Band gaps of crystals of three elements, calculated

We calculated band gaps for 15 crystals of three elements. The runs used PBEsol+D3(BJ) in VASP 6.6.1. Results are in the table. The input structures had already been relaxed using PBE+D3(BJ). Mean atomic mass is included for reference. It is derived from the formula alone.

| crystal | structure | band gap (eV) | mean atomic mass (u) |
|---|---|---|---|
| InSbTe3 | R3m | 0.00 | 123.9 |
| CdPTe3 | C2/m | 0.26 | 105.2 |
| AlAuSe2 | Pmn2_1 | 0.27 | 95.5 |
| In4Se3S | Cm | 0.31 | 91.0 |
| Ga2TeSe | P-3m1 | 0.18 | 86.5 |
| AlB5Sb6 | P-62m | 0.00 | 67.6 |
| Al2TeSe | R3m | 0.87 | 65.1 |
| Ga2SeS | P-6m2 | 0.94 | 62.6 |
| Ga4Se3S3 | P2/m | 0.00 | 61.2 |
| GaIn2S4 | P3m1 | 0.00 | 61.1 |
| AlInS3 | Cm | 0.99 | 47.6 |
| MgB2Cl8 | P-3m1 | 3.46 | 30.0 |
| MgB2F8 | P-3m1 | 8.07 | 18.0 |
| AlB3N4 | Imm2 | 2.20 | 14.4 |
| H3OF | Pnma | 6.77 | 7.6 |

Crystals with a larger band gap mostly have a lower mean atomic mass. The trend fails for In4Se3S and GaIn2S4. Of the two, In4Se3S has the larger band gap, at 0.31 eV against 0.00 eV. Yet its mean atomic mass of 91.0 u is higher than the 61.1 u of GaIn2S4. Mean band gap: 3.43 eV for the 4 crystals that contain boron, 0.96 eV for the rest.